Each row holds one of 11 crystals with the fcc structure. The columns give elastic constant C12, shear modulus and lattice parameter a. The values come from calculations with SevenNet-l3i5 in SevenNet.

\begin{tabular}{lrrr}
\hline
crystal & C12 (GPa) & shear modulus (GPa) & a (Å) \\
\hline
Tc & 266 & 54 & 3.88 \\
Pt & 224 & 57 & 3.98 \\
Pd & 147 & 53 & 3.95 \\
Cu & 142 & 40 & 3.61 \\
Au & 131 & 10 & 4.17 \\
Fe & 115 & 69 & 3.49 \\
Ti & 109 & 8 & 4.11 \\
Ag & 84 & 22 & 4.17 \\
Co & 83 & 63 & 3.52 \\
Ca & 13 & 7 & 5.53 \\
Sr & 8 & 7 & 6.03 \\
\hline
\end{tabular}

In most pairs of crystals, the one with the higher shear modulus has the smaller lattice parameter a. The tendency fails for Pt and Cu. The shear modulus is 57 GPa for Pt and 40 GPa for Cu. The lattice parameter a is 3.98 Å for Pt and 3.61 Å for Cu, so that of Pt is larger.